Calculated band gap and formation energy of crystals of space group I4mm that contain oxygen

For this exercise we take 12 crystals of space group I4mm that contain oxygen and tabulate their band gap and formation energy, values that were calculated with PBEsol using Quantum ESPRESSO 7.5.

```
crystal           band gap (eV)  formation energy (eV/atom)
Sr3ZrOsO7                   0.0                     −2.6195
HfWO5                       1.5                     −2.6226
SrCuPbO4                    0.0                     −1.3733
BaHfCuO4                    0.0                     −2.3714
HfRuPb2O6                   0.0                     −1.8034
Sr2ZrTi2SnPb2O12            1.8                     −2.6223
Ba3NbAlO7                   0.3                     −2.9457
Ca3HfTiO7                   1.7                     −3.2095
SrCaTi2O6                   2.0                     −3.2443
Ba3HfGeO7                   2.4                     −2.8530
IrWO5                       0.0                     −1.2029
Sr3ZrHfO7                   3.3                     −3.3061
```

There is a general tendency for the formation energy to be lower in crystals whose band gap is larger, even if not every pair follows it. Sr2ZrTi2SnPb2O12 and Ba3NbAlO7 go against this tendency. Sr2ZrTi2SnPb2O12 has the larger band gap (1.8 eV against 0.3 eV), yet its formation energy is higher: −2.6223 eV/atom against −2.9457 eV/atom.